For each of 11 crystals of space group R3m, the table gives the formation energy, effective electron mass and effective hole mass as calculated with PBEsol in Quantum ESPRESSO.

| crystal | formation energy (eV/atom) | electron mass (mₑ) | hole mass (mₑ) |
|---|---|---|---|
| Sr2ZrHfO6 | −3.398 | 0.64 | 1.3 |
| Mg3Zn4O7 | −1.973 | 0.24 | 0.8 |
| Al5Sb3As2 | −0.214 | 0.09 | 0.2 |
| NaSbSeO | −0.882 | 0.30 | 1.1 |
| Zn4HgSe2S3 | −0.616 | 0.10 | 0.3 |
| InBN2 | 0.016 | 0.17 | 0.3 |
| HfSi4C5 | −0.133 | 0.47 | 0.7 |
| Zn4CdTe5 | −0.374 | 0.08 | 0.2 |
| Ga2In3P5 | −0.256 | 0.07 | 0.2 |
| RbLiTaNbO6 | −2.606 | 0.72 | 1.6 |
| Ge2SiN4 | −0.442 | 0.37 | 0.7 |

The highest formation energy in the table belongs to InBN2 (0.016 eV/atom), the lowest to Sr2ZrHfO6 (−3.398 eV/atom). Crystals with a larger effective hole mass mostly have a lower formation energy. An exception to this is HfSi4C5. Its effective hole mass (0.7 mₑ) is larger than that of Zn4CdTe5 (0.2 mₑ), yet its formation energy (−0.133 eV/atom) is higher than the −0.374 eV/atom of Zn4CdTe5. Averaged over the 4 crystals that contain oxygen, the formation energy is −2.215 eV/atom. For the rest it is −0.288 eV/atom.